The table below holds calculated values of formation energy and mean nearest-neighbour distance for 12 crystals that contain tantalum. All of them come from PBE runs in VASP 6.6.1.

\begin{tabular}{lrrr}
\hline
crystal & structure & formation energy (eV/atom) & mean nearest-neighbour distance (Å) \\
\hline
TaAuO4 & P2/c & -1.49 & 1.97 \\
HfTaNbVO8 & Cmm2 & -2.82 & 2.01 \\
TiTa2NbO8 & C2/m & -2.71 & 2.03 \\
TiTaNb5N7 & I4mm & -1.11 & 2.17 \\
TaW4CN4 & P-6m2 & -0.35 & 2.20 \\
HfTa2N3 & P-6m2 & -1.04 & 2.25 \\
Ta2GeC & Immm & -0.18 & 2.27 \\
TaNbMo2As4 & P-1 & -0.38 & 2.55 \\
TaSiGe & Fdd2 & -0.27 & 2.59 \\
TiTaNb5Ru7 & Amm2 & -0.30 & 2.66 \\
TaNbW & P3m1 & 0.31 & 2.75 \\
TaAs2 & P6\_222 & -0.09 & 2.81 \\
\hline
\end{tabular}

The table shows a tendency for the mean nearest-neighbour distance to increase with the formation energy. Compare Ta2GeC with TiTaNb5Ru7: Ta2GeC has the higher formation energy (−0.18 eV/atom versus −0.30 eV/atom) but the smaller mean nearest-neighbour distance (2.27 Å versus 2.66 Å). TaNbW has the highest formation energy in the table, 0.31 eV/atom, and HfTaNbVO8 the lowest, −2.82 eV/atom.